For 10 crystals of two elements, the density of states near the Fermi level and elastic constant C44 were computed at the PBEsol level with CP2K. The results are collected in the table.

| crystal | structure | DOS within 0.2 eV of the Fermi level (states/eV per atom) | C44 (GPa) |
|---|---|---|---|
| Ga2Au | antifluorite | 0.306 | 36.1 |
| Au2Bi | cubic Laves | 0.231 | 31.8 |
| HfW2 | cubic Laves | 0.411 | 110.8 |
| MnZn | CsCl type | 0.514 | 112.9 |
| TiFe | CsCl type | 0.287 | 79.8 |
| ZrW2 | cubic Laves | 0.456 | 99.2 |
| CuRu | CsCl type | 1.169 | 189.5 |
| RuSn2 | I4/mcm | 0.730 | 56.7 |
| TaAs | P-62m | 0.370 | 71.0 |
| TiAl | P4/mmm | 0.900 | 117.2 |

The density of states near the Fermi level is mostly higher where the elastic constant C44 is higher. An exception is formed by HfW2 and RuSn2: the elastic constant C44 of HfW2 (110.8 GPa) is higher than that of RuSn2 (56.7 GPa), yet its density of states near the Fermi level (0.411 states/eV per atom) is lower than that of RuSn2 (0.730 states/eV per atom). Of all entries, the elastic constant C44 is highest for CuRu (189.5 GPa) and lowest for Au2Bi (31.8 GPa).